**Results for crystals that contain sulfur: formation energy and mean nearest-neighbour distance**

The following table holds results for 12 crystals that contain sulfur, namely their formation energy and mean nearest-neighbour distance. These were computed with PET-OMat-S in UPET. The mean atomic mass follows from the formula of each crystal, so it is known before any calculation is run.

| crystal | structure | mean atomic mass (u) | formation energy (eV/atom) | mean nearest-neighbour distance (Å) |
|---|---|---|---|---|
| Na3AsS4 | I-43m | 34 | -0.764 | 2.468 |
| V2S5 | Cmmm | 37 | -0.395 | 2.267 |
| Zn2AlAgS4 | I-42m | 49 | -0.787 | 2.333 |
| NaCu3Ru2S6 | C2/m | 51 | -0.271 | 2.231 |
| Zn6Se5S | Cm | 68 | -0.726 | 2.433 |
| Zn6Se5S | P31m | 68 | -0.724 | 2.434 |
| Se7S | I4/mmm | 73 | 0.248 | 2.755 |
| Nb2Mo2Se5S | Pm | 80 | -0.666 | 2.543 |
| Sn3Se2S | I4/mmm | 91 | -0.427 | 2.956 |
| Cd4TeSe2S | P3m1 | 96 | -0.567 | 2.669 |
| Ba2TeS | R-3m | 109 | -1.914 | 3.336 |
| Hg2SeS | Cm | 128 | -0.153 | 2.633 |

Of the crystals in the table, Ba2TeS has the largest mean nearest-neighbour distance, at 3.336 Å, and NaCu3Ru2S6 has the smallest, at 2.231 Å. Across most of the table, the crystals with a larger mean nearest-neighbour distance are also the ones with a higher mean atomic mass. This does not hold for Na3AsS4 and NaCu3Ru2S6. Although Na3AsS4 has the larger mean nearest-neighbour distance of the two (2.468 Å against 2.231 Å), its mean atomic mass is lower, at 34 u against 51 u. Not every crystal considered here is necessarily one that can be made, and calculations like these do not settle the question. Some exist only on paper.